For 14 crystals of space group R-3 we calculated density and volume per atom with SevenNet-0, using SevenNet 0.13.0, and collected the results in the table. The column for mean atomic mass is taken from the formula, not from the calculations.

| crystal | density (g/cm³) | volume per atom (Å³) | mean atomic mass (u) |
|---|---|---|---|
| LuInO3 | 8.306 | 13.5 | 67.6 |
| LuGaO3 | 8.232 | 11.8 | 58.5 |
| TaAg2SbO6 | 8.204 | 12.4 | 61.4 |
| MgTiBi2O6 | 7.603 | 12.8 | 58.6 |
| LuAlO3 | 7.515 | 11.0 | 50.0 |
| AlBiO3 | 6.187 | 15.2 | 56.8 |
| MnSnO3 | 5.836 | 12.6 | 44.3 |
| La3ScO6 | 5.552 | 16.7 | 55.8 |
| Li2TaNbS6 | 4.205 | 19.0 | 48.0 |
| Na8HfO6 | 3.863 | 13.1 | 30.6 |
| Li8ZrO6 | 2.910 | 9.2 | 16.2 |
| CaMgC2O6 | 2.771 | 11.0 | 18.4 |
| Si | 2.561 | 18.2 | 28.1 |
| NaMnCl3 | 2.552 | 24.0 | 36.9 |

The density and the mean atomic mass tend to rise together: a higher density usually comes with a higher mean atomic mass. An exception appears with Li8ZrO6 (density 2.910 g/cm³, mean atomic mass 16.2 u) and NaMnCl3 (density 2.552 g/cm³, mean atomic mass 36.9 u): the crystal with the higher density, Li8ZrO6, has the lower mean atomic mass. NaMnCl3 is less dense than Li8ZrO6 even though its atoms are heavier. The reason is that they take up more room, 24.0 Å³ per atom against 9.2 Å³. The density ranges from 2.552 g/cm³ for NaMnCl3 up to 8.306 g/cm³ for LuInO3. Averaged over the 3 crystals that contain lutetium, the density is 8.018 g/cm³, against 4.749 g/cm³ for the rest. These results do not show that each crystal can be made. Some of them exist only on paper.